Collected below are the band gaps of 19 crystals of space group P2/m that contain oxygen, obtained from PBE calculations carried out with GPAW 26.7.0. Before these calculations, all structures were relaxed with PBEsol. The mean atomic mass is not a calculated result. It follows directly from the chemical formula.

| crystal | mean atomic mass (u) | band gap (eV) |
|---|---|---|
| AgAu7O4 | 129.22 | 0.51 |
| ZrHf3O8 | 62.89 | 3.83 |
| HfTiW2O8 | 60.17 | 0.00 |
| HfIrRu2O8 | 58.40 | 0.00 |
| Sr4ZrHf2SnO12 | 55.47 | 4.22 |
| Cu7AgO4 | 51.39 | 0.57 |
| HfGe4SnO8 | 51.12 | 1.53 |
| HfRu2MoO8 | 50.38 | 0.00 |
| BaSrSb4O12 | 50.22 | 3.04 |
| GaIn3Cu4O8 | 49.77 | 0.43 |
| Nb3WO8 | 49.21 | 0.00 |
| GaInCu2O4 | 46.95 | 0.52 |
| SiGeSn2O8 | 38.84 | 1.51 |
| Nb2O5 | 37.97 | 1.72 |
| Ti3WO8 | 37.95 | 0.00 |
| ZrTi3O8 | 30.23 | 2.04 |
| ZrSi3O8 | 25.29 | 1.09 |
| TiSi3O8 | 21.68 | 1.10 |
| Li7AgO4 | 18.37 | 2.24 |

A mean band gap of 2.79 eV holds for the 4 crystals that contain zirconium, and one of 0.88 eV for all other entries. Ordering the crystals by band gap does not bring any clear order into their values of mean atomic mass.